This table gives ionisation energy, band gap and electron affinity for 14 films that contain aluminium. The values are not measured. They were calculated with r2SCAN+D3(BJ), using GPAW 26.7.0. The structures used here are not relaxed with the same method. They were relaxed earlier with PBE.

```
crystal              crystal structure                     film  ionisation energy (eV)  band gap (eV)  electron affinity (eV)
AlH3(11-20)                       R-3c                    6.7 Å                     6.8            2.8                   4.037
Al3AsP2(100)                    Pmn2_1                    3.9 Å                     6.2            2.5                   3.670
GaAlN2(11-20)                     P3m1                    6.3 Å                     6.1            2.6                   3.443
Al2GaP3(100)                     I-4m2                    7.8 Å                     5.9            1.7                   4.232
AlGaTlP3(010)                     Imm2                    4.0 Å                     5.5            1.6                   3.865
GaAlAs2(11-20)                       –  10 Å, As at the surface                     5.4            1.1                   4.290
AlN(0001)                            –  15 Å, Al at the surface                     5.4            3.8                   1.621
AlGa2As3(010)                     Imm2                   18.3 Å                     5.4            1.3                   4.115
AlB2AsP2(11-20)                   P3m1                    8.7 Å                     5.3            0.8                   4.577
AlGaSbAs(11-20)                   P3m1                    8.5 Å                     5.3            1.4                   3.887
Al2GaP2N(100)                    I-4m2                    7.3 Å                     5.2            1.3                   3.938
Al2CS(11-20)                       R3m                    6.9 Å                     5.0            1.4                   3.557
Al5Ga5Sb4As6(11-20)                  –  10 Å, Sb at the surface                     4.9            0.6                   4.212
Al5In2N7(0001)                       –  15 Å, In at the surface                     2.6            0.4                   2.157
```

In general, the band gap is larger where the ionisation energy is higher, although there are exceptions. Compare GaAlAs2(11-20) and Al2CS(11-20). GaAlAs2(11-20) has the higher ionisation energy, 5.4 eV against 5.0 eV. Its band gap, however, is smaller: 1.1 eV against 1.4 eV. AlGaTlP3(010) and AlN(0001) have nearly the same ionisation energy (5.5 eV and 5.4 eV), but clearly different band gaps (1.6 eV and 3.8 eV). The largest band gap in the table belongs to AlN(0001) (3.8 eV), and the smallest to Al5In2N7(0001) (0.4 eV).